### Calculated effective electron mass and effective hole mass for crystals that contain gold

For 7 crystals that contain gold we have calculated the effective electron mass and effective hole mass with AM05, and the runs were done in SIESTA 5.4.2. The results are tabulated below.

```
crystal,structure,electron mass (mₑ),hole mass (mₑ)
AlCd2AuTe4,I-42m,0.1,0.148
AlGaAu2S4,I-4,0.1,0.296
AgAu3O2,R-3m,0.8,0.344
ScAuO2,P6_3/mmc,0.6,0.689
Au2Se,Pn-3m,0.3,0.725
NaAuO2,Cmcm,0.8,2.058
Au2O3,Fdd2,0.9,2.211
```

The effective hole mass is largest for Au2O3 (2.211 mₑ) and smallest for AlCd2AuTe4 (0.148 mₑ). On the whole, crystals with a larger effective hole mass also have a larger effective electron mass. The tendency is not without exceptions. Compare Au2Se and AgAu3O2. Although Au2Se has the larger effective hole mass (0.725 mₑ, with 0.344 mₑ for AgAu3O2), its effective electron mass is smaller, at 0.3 mₑ against 0.8 mₑ. Mean effective hole mass: 1.325 mₑ for the 4 crystals that contain oxygen, 0.390 mₑ for all the others.